### Computed lattice parameter a and density of selected crystals of space group Pmmm that contain arsenic

The table below lists the lattice parameter a and density of 6 crystals of space group Pmmm that contain arsenic, all calculated with PBEsol in GPAW.

| crystal | a (Å) | density (g/cm³) |
|---|---|---|
| LiLaVAs2 | 4.048 | 6.0 |
| Ca6As2Br3Cl3 | 5.722 | 3.2 |
| GaCdPd10As2 | 3.955 | 10.7 |
| Sc2ZrAs2S2 | 5.165 | 4.5 |
| Sc2ZrAs2Se2 | 5.331 | 5.3 |
| Sc2ZrAs2SeS | 5.252 | 4.9 |

- The lattice parameter a is largest for Ca6As2Br3Cl3, at 5.722 Å, and smallest for GaCdPd10As2, at 3.955 Å.
- In most cases a higher density goes with a smaller lattice parameter a.
- One exception concerns Sc2ZrAs2Se2 and Sc2ZrAs2S2. The density is higher for Sc2ZrAs2Se2 (5.3 g/cm³) than for Sc2ZrAs2S2 (4.5 g/cm³), while the lattice parameter a of Sc2ZrAs2Se2, at 5.331 Å, is larger than that of Sc2ZrAs2S2, at 5.165 Å.
- Averaged over the 3 crystals that contain zirconium, the lattice parameter a is 5.249 Å, compared with 4.575 Å for the rest.

The calculations say nothing about whether all these crystals can be made, and a number of them exist only on paper.